**Minimum optical phonon frequency and elastic constant C11 for a set of crystals that contain palladium**

The table lists 17 crystals that contain palladium with their minimum optical phonon frequency and elastic constant C11. All values were calculated with PET-MAD-S 1.6 in UPET 0.3.1.

```
crystal       structure  min. optical phonon at Γ (cm⁻¹)  C11 (GPa)
LiGaPdH6          P-31c                            −82.7         92
InCuPd2           P-6m2                            133.3        100
Mg3Pd2            P-3m1                            114.1        103
Pd4SiSn3             R3                             53.5        114
CuAgPdGe          F-43m                            109.4        115
YInPd      half-Heusler                            117.4        120
Pd3Pb2As           R-3m                             27.4        128
SrPd2GeAs          I4mm                             53.0        132
InPd5Sn             R3m                             39.6        137
SrPd2AsP           I4mm                             56.5        139
SrPdP          P6_3/mmc                             70.8        143
InAuPd2Sn          P3m1                             55.7        147
Ag3Pd3Sn2           R3m                             45.4        170
InPd4Ge           P-6m2                            −41.8        180
CoPdSeO             R3m                             97.1        181
Al3Pd4Pb             R3                             85.5        195
Ba3PdO4          I4/mmm                            −56.7        202
```

InCuPd2 has the highest minimum optical phonon frequency in the table, 133.3 cm⁻¹. LiGaPdH6 has the lowest, −82.7 cm⁻¹. Knowing the minimum optical phonon frequency of a crystal here does not tell us much about its elastic constant C11.

A negative value in this table marks an imaginary phonon frequency. An imaginary frequency means that the structure is not stable in this form.